This table holds the formation energy, volume per atom and net spin moment per atom that I calculated for 8 crystals that contain cadmium. The calculations were done with PBE in VASP 6.6.1.

```
crystal       structure  formation energy (eV/atom)  volume per atom (Å³)  net moment per atom (μB)
EuCd2SbAs          P3m1                      -0.556                  27.9                     1.388
Ba4Mn2Cd3As6       Cmcm                      -0.626                  27.8                     0.008
MnCdS2              R3m                      -0.577                  24.1                     1.250
Cd10FeCu3      P6_3/mmc                       0.096                  19.3                     0.155
CrCdGe             Pnma                       0.223                  18.3                     1.046
Mn2CdHg         Heusler                       0.272                  17.9                     0.000
Cd2Ni4Si7          C2/m                      -0.242                  14.8                     0.000
MnCdO2             Pmmm                      -1.101                  12.5                     0.000
```

In most cases I see a larger net spin moment per atom go along with a larger volume per atom. This does not hold for Ba4Mn2Cd3As6 and CrCdGe. Although Ba4Mn2Cd3As6 has the larger volume per atom (27.8 Å³ against 18.3 Å³), its net spin moment per atom of 0.008 μB is smaller than that of CrCdGe, 1.046 μB.

As is usual for PBE, the volumes are expected to be slightly larger than measured and the densities slightly lower.